### A table of maximum zone-centre phonon frequency without LO shift, minimum optical phonon frequency and formation energy for crystals of space group Cm

The table below lists the maximum zone-centre phonon frequency without LO shift, minimum optical phonon frequency and formation energy of 6 crystals of space group Cm, all calculated with PBE in VASP.

```
crystal     max. phonon at Γ, no LO shift (cm⁻¹)  min. optical phonon at Γ (cm⁻¹)  formation energy (eV/atom)
La2LuYO6                                  551.31                               76                       −3.48
Ca4LiGaAs4                                457.09                               79                       −1.00
Al2CuPt                                   350.14                              117                       −0.59
Ga2AsP                                    348.50                               65                       −0.37
In3SbAsP                                  288.13                               45                       −0.16
GaIn4Sb5                                  187.32                               34                       −0.13
```

The formation energy is highest for GaIn4Sb5, at −0.13 eV/atom, and lowest for La2LuYO6, at −3.48 eV/atom. Here the maximum zone-centre phonon frequency without LO shift and the formation energy put the crystals in opposite orders, without exception.